Computed densities of states near the Fermi level for a set of crystals of space group Pm

The table holds densities of states near the Fermi level for 12 crystals of space group Pm. The values come from WC calculations run in GPAW. The crystal structures were relaxed beforehand with PBEsol. The mean atomic mass column follows directly from each formula.

| crystal | DOS within 0.2 eV of the Fermi level (states/eV per atom) | mean atomic mass (u) |
|---|---|---|
| Co3Mo3Si2GeSn | 0.87 | 71.2 |
| Pd2Pt2Si3Ge | 0.25 | 95.0 |
| Ni3Cu3Sn2 | 0.48 | 75.5 |
| Co3W3Si2GeSn | 0.64 | 97.6 |
| TaVS5 | 0.48 | 56.0 |
| Ag3Au3Sn2 | 0.28 | 144.0 |
| ZrTi2NiSi4 | 0.58 | 44.7 |
| PdPt2IrSi4 | 0.24 | 100.1 |
| Ni3PdSi4 | 0.26 | 49.4 |
| Al2Ga2AsN3 | 0.05 | 38.8 |
| Ti2CoPdSi4 | 0.37 | 46.7 |
| Ni3Au3Sn2 | 0.48 | 125.6 |

Of all entries, Co3Mo3Si2GeSn has the highest density of states near the Fermi level, at 0.87 states/eV per atom, and Al2Ga2AsN3 the lowest, at 0.05 states/eV per atom. In this table, density of states near the Fermi level and mean atomic mass show no clear relation.